The table below lists the distance to the site's neighbours and maximum gap near the Fermi level of 7 tellurium-doped crystals that contain selenium. All values were calculated with rVV10 in the unnamed code.

```
crystal      crystal structure                      defect  mean distance to neighbours (Å)  max. gap near the Fermi level (eV)
Ga8Se5S3                  P3m1  Te-doped, cell of 48 atoms                             2.68                                 0.4
Al3Ga5Se4S4               P3m1  Te-doped, cell of 48 atoms                             2.67                                 0.5
Ga3Se2S                   P3m1  Te-doped, cell of 36 atoms                             2.66                                 0.3
GaSe                  P6_3/mmc  Te-doped, cell of 32 atoms                             2.66                                 0.3
HfSe2                CdI2 type  Te-doped, cell of 27 atoms                             2.82                                 0.6
GeSe                      Pnma  Te-doped, cell of 32 atoms                             2.88                                 0.3
HfSnSe2S2                 P3m1  Te-doped, cell of 24 atoms                             2.90                                 0.2
```

The maximum gap near the Fermi level ranges from 0.2 eV for Te-doped HfSnSe2S2 to 0.6 eV for Te-doped HfSe2. In this table, the maximum gap near the Fermi level and the distance to the site's neighbours show no clear relation.